### Summary of calculated electron affinity and band gap in films with (11-20) faces

Below are 17 films with (11-20) faces with their electron affinity and band gap, each calculated with HSE06@PBE using GPAW. The crystal structures were relaxed beforehand with PBEsol.

| crystal | crystal structure | film | electron affinity (eV) | band gap (eV) |
|---|---|---|---|---|
| Zn3CdO4(11-20) | P3m1 | 8.2 Å | 4.76 | 2.5 |
| Ga2InP3(11-20) | P3m1 | 5.9 Å | 4.65 | 1.1 |
| MgZnO2(11-20) | R-3m | 4.5 Å | 3.73 | 1.9 |
| InAlSb2(11-20) | P3m1 | 11.2 Å | 3.71 | 1.3 |
| GaInAsP(11-20) | – | 8 Å, As at the surface | 3.50 | 2.1 |
| CdTe(11-20) | wurtzite | 6.9 Å | 3.33 | 2.6 |
| MgCdSeS(11-20) | P3m1 | 4.2 Å | 3.31 | 3.7 |
| CaPbS2(11-20) | R-3m | 6.1 Å | 3.27 | 1.0 |
| Zn3Te2S(11-20) | P3m1 | 8.3 Å | 3.22 | 2.7 |
| Al2O3(11-20) | R3m | 9.1 Å | 2.94 | 5.1 |
| Rb2K3Bi5S10(11-20) | – | 10 Å, Rb at the surface | 2.71 | 1.9 |
| NaBiS2(11-20) | R-3m | 8.0 Å | 2.69 | 2.5 |
| MgO(11-20) | wurtzite | 5.0 Å | 2.35 | 4.4 |
| Na2Li2TeSe(11-20) | R3m | 7.1 Å | 2.19 | 3.0 |
| LiTaO3(11-20) | R3c | 5.1 Å | 1.84 | 5.7 |
| MgBeO2(11-20) | P3m1 | 7.5 Å | 1.64 | 5.0 |
| KNaF2(11-20) | R-3m | 3.5 Å | 0.95 | 7.0 |

- On the whole, a larger band gap goes with a smaller electron affinity, but not in every case.
- Compare Zn3CdO4(11-20) and CaPbS2(11-20). The band gap is larger for Zn3CdO4(11-20) (2.5 eV against 1.0 eV), but the electron affinity of Zn3CdO4(11-20) is larger (4.76 eV against 3.27 eV), contrary to the trend.
- Averaged over the 3 crystals that contain indium, the band gap is 1.5 eV. For the rest of the table it is 3.5 eV.
- The band gap is largest for KNaF2(11-20), with 7.0 eV, and smallest for CaPbS2(11-20), with 1.0 eV.